## Surface energy, mean nearest-neighbour distance, ionisation energy and electron affinity of films with (110) faces

Using the unnamed code with r2SCAN, I obtained surface energy, mean nearest-neighbour distance, ionisation energy and electron affinity for 14 films with (110) faces. These are listed in the table.

| crystal | crystal structure | film | surface energy (J/m²) | mean nearest-neighbour distance (Å) | ionisation energy (eV) | electron affinity (eV) |
|---|---|---|---|---|---|---|
| BeO(110) | P4_2/mnm | 14.7 Å | 1.6 | 1.5903 | 7.447 | 1.312 |
| AlN(110) | zinc blende | 18.6 Å | 2.5 | 1.8664 | 5.815 | 2.498 |
| Ti3Pb2O8(110) | C2/m | 16.0 Å | 0.6 | 1.9577 | 5.445 | 3.078 |
| SnO2(110) | Pbcn | 7.3 Å | 1.4 | 1.9985 | 7.596 | 5.589 |
| Ga2GeTe(110) | I-42d | 16.8 Å | 0.6 | 2.5057 | 4.792 | 3.971 |
| In2AsP(110) | I-42d | 12.9 Å | 0.6 | 2.5629 | 5.249 | 4.101 |
| BaSrSi4(110) | C222_1 | 13.3 Å | 0.9 | 2.6459 | 3.395 | 3.273 |
| Mg2Ge(110) | antifluorite | 6.7 Å | 0.9 | 2.7170 | 4.113 | 4.030 |
| LaNiBi(110) | half-Heusler | 7.0 Å | 1.0 | 2.7291 | 3.503 | 3.456 |
| GaBi(110) | zinc blende | 11.2 Å | 0.4 | 2.7371 | 4.161 | 4.049 |
| MgHgTe2(110) | I-42d | 13.7 Å | 0.3 | 2.7747 | 5.609 | 3.947 |
| SrCl2(110) | fluorite | 17.1 Å | 0.3 | 2.9742 | 6.462 | 1.120 |
| KNaSe(110) | half-Heusler | 12.9 Å | 0.3 | 3.0524 | 4.069 | 1.783 |
| Rb2Se(110) | antifluorite | 11.5 Å | 0.2 | 3.4054 | 3.441 | 1.429 |

Of all the crystals, AlN(110) has the highest surface energy, at 2.5 J/m², and Rb2Se(110) has the lowest, at 0.2 J/m². On the whole, a larger mean nearest-neighbour distance goes with a lower surface energy in this table. LaNiBi(110) and Ti3Pb2O8(110) are an exception. LaNiBi(110) has the larger mean nearest-neighbour distance (2.7291 Å against 1.9577 Å). Yet its surface energy is higher, at 1.0 J/m² against 0.6 J/m².